## Crystals of space group P3m1, with calculated density, elastic constant C33 and minimum optical phonon frequency

For 14 crystals of space group P3m1 we calculated the density, elastic constant C33 and minimum optical phonon frequency with PET-MAD-S 1.6, using UPET, and collected the results in the table below.

| crystal | density (g/cm³) | C33 (GPa) | min. optical phonon at Γ (cm⁻¹) |
|---|---|---|---|
| YScIn2N4 | 5.518 | 103.24 | 78.8 |
| MgCdHgTe3 | 5.723 | 60.83 | 13.9 |
| YGa5N6 | 5.815 | 337.54 | 26.8 |
| Cu3SeS2 | 5.094 | 133.00 | 33.7 |
| Zn3Cd3Te4Se2 | 5.603 | 81.88 | 19.0 |
| Li2CuN | 3.541 | 219.80 | 106.5 |
| Al3In3Sb4N2 | 5.202 | 121.80 | 24.8 |
| NbSi2Ge2C | 5.426 | 243.86 | 29.8 |
| GaAuSe2 | 6.910 | 66.45 | 29.6 |
| GaIn2SbN2 | 6.527 | 105.17 | 30.6 |
| Si5Pb3 | 5.909 | 45.47 | 23.7 |
| TaNbN | 11.775 | 380.09 | 53.9 |
| NbVCN | 7.153 | 624.83 | 198.7 |
| AlGaTlSb3 | 5.800 | 90.47 | 26.8 |

Across the table, a higher elastic constant C33 tends to go with a higher minimum optical phonon frequency. YGa5N6 and YScIn2N4 go against this tendency. YGa5N6 has the higher elastic constant C33 of the two (337.54 GPa against 103.24 GPa), yet its minimum optical phonon frequency (26.8 cm⁻¹) is lower than that of YScIn2N4 (78.8 cm⁻¹).

Likewise, the elastic constant C33 of Al3In3Sb4N2 (121.80 GPa) is higher than the elastic constant C33 of GaAuSe2 (66.45 GPa), whereas the minimum optical phonon frequency of Al3In3Sb4N2 (24.8 cm⁻¹) is lower than that of GaAuSe2 (29.6 cm⁻¹). The elastic constant C33 ranges from 45.47 GPa for Si5Pb3 to 624.83 GPa for NbVCN.